This table covers 12 crystals that contain oxygen. For each, it gives the effective electron mass and minimum direct gap. We calculated them with PBEsol in FLEUR. The geometries come from an earlier relaxation with PBE.

| crystal | structure | electron mass (mₑ) | minimum direct gap (eV) |
|---|---|---|---|
| Zn2GeSnO6 | R3 | 0.187 | 1.12 |
| MgZnIn4O8 | F-43m | 0.194 | 1.40 |
| LuAgO2 | R-3m | 0.226 | 1.44 |
| Al2GaInO6 | R3 | 0.291 | 3.04 |
| TiSnPb2O6 | Fm-3m | 0.293 | 2.47 |
| ZrGeO4 | Cmmm | 0.348 | 1.22 |
| CuScO2 | P3m1 | 0.468 | 1.29 |
| Ba2ClOF | Cmme | 0.487 | 3.08 |
| BaZrO3 | cubic perovskite | 0.501 | 3.32 |
| Cu2GeO2 | C2/c | 0.526 | 1.45 |
| ZrO2 | fluorite | 0.791 | 3.65 |
| KLi2AuO2 | I4mm | 1.156 | 3.13 |

The effective electron mass is largest for KLi2AuO2, at 1.156 mₑ. It is smallest for Zn2GeSnO6, at 0.187 mₑ. Crystals with a larger effective electron mass mostly have a larger minimum direct gap as well. An exception is ZrGeO4. Its effective electron mass of 0.348 mₑ is larger than the 0.226 mₑ of LuAgO2. Its minimum direct gap of 1.22 eV is smaller than the 1.44 eV of LuAgO2. CuScO2 and Al2GaInO6 also break the trend. CuScO2 has the larger effective electron mass, 0.468 mₑ compared with 0.291 mₑ. But its minimum direct gap, 1.29 eV, is smaller than the 3.04 eV of Al2GaInO6.